Table of mean nearest-neighbour distance, elastic constant C33 and transverse speed of sound for crystals of space group P6_3/mmc

We calculated the mean nearest-neighbour distance, elastic constant C33 and transverse speed of sound of 6 crystals of space group P6_3/mmc with WC, using SIESTA 5.4.2. The results are listed below.

| crystal | mean nearest-neighbour distance (Å) | C33 (GPa) | transverse speed of sound (km/s) |
|---|---|---|---|
| C | 1.548 | 1300 | 12.18 |
| Si | 2.361 | 206 | 5.08 |
| ZrAs | 2.688 | 217 | 3.23 |
| Pd | 2.741 | 305 | 1.91 |
| Ag | 2.874 | 193 | 1.72 |
| BaAgBi | 3.123 | 46 | 1.83 |

Crystals with a larger mean nearest-neighbour distance mostly have a lower transverse speed of sound. BaAgBi and Ag run counter to this tendency. The mean nearest-neighbour distance of BaAgBi (3.123 Å) exceeds that of Ag (2.874 Å), whereas the transverse speed of sound of BaAgBi (1.83 km/s) is higher than that of Ag (1.72 km/s).